Calculated density of states near the Fermi level, formation energy, volume per atom and band gap for crystals that contain lead

The table below lists density of states near the Fermi level, formation energy, volume per atom and band gap for 18 crystals that contain lead, calculated with PBE+D3(BJ) in VASP 6.6.1.

```
crystal             DOS within 0.2 eV of the Fermi level (states/eV per atom)  formation energy (eV/atom)  volume per atom (Å³)  band gap (eV)
Li2SiPbO4 (Pmmm)                                                         0.08                      −1.760                 10.53           0.00
CaPbH4 (P-6m2)                                                           0.05                      −0.051                 11.39           0.00
Al2SnPbO6 (P-3m1)                                                        0.11                      −2.012                 12.26           0.00
HgPbO2 (Pmma)                                                            0.22                      −0.621                 16.24           0.00
MnPbF6 (P4/mmm)                                                          0.17                      −2.148                 18.78           0.00
Ta2PbS6 (C2/m)                                                           0.24                      −0.868                 19.83           0.00
HgPbF6 (P4/mmm)                                                          0.13                      −1.626                 21.48           0.00
TiZnPbS4 (R3m)                                                           0.47                      −0.807                 22.27           0.00
TiPb2Se2S4 (P-3m1)                                                       0.46                      −0.436                 22.51           0.00
TaPbPCl (P3m1)                                                           0.35                      −0.588                 22.54           0.00
Mg2CdPb (F-43m)                                                          0.40                       0.042                 23.91           0.00
ZnSnPbS4 (R3m)                                                           0.28                      −0.477                 25.17           0.00
Al2GePbI2 (P3m1)                                                         0.29                      −0.210                 27.82           0.00
SiPbAs2 (P3m1)                                                           0.13                       0.138                 28.33           0.00
GePbAs2 (P3m1)                                                           0.15                       0.137                 29.77           0.00
GePbAs2 (R3m)                                                            0.16                       0.162                 30.04           0.00
HgPbSeS (P-6m2)                                                          0.19                      −0.154                 31.74           0.00
GePbI6 (P312)                                                            0.78                      −0.588                 38.28           0.00
```

- In most pairs of crystals, the one with the larger volume per atom also has the higher formation energy.
- Compare GePbI6 and Mg2CdPb: volume per atom 38.28 Å³ and 23.91 Å³, formation energy −0.588 eV/atom and 0.042 eV/atom. Here the crystal with the larger volume per atom has the lower formation energy, against the trend.
- Taking the 3 crystals that contain oxygen separately, their mean volume per atom comes to 13.01 Å³, while the others average 24.92 Å³.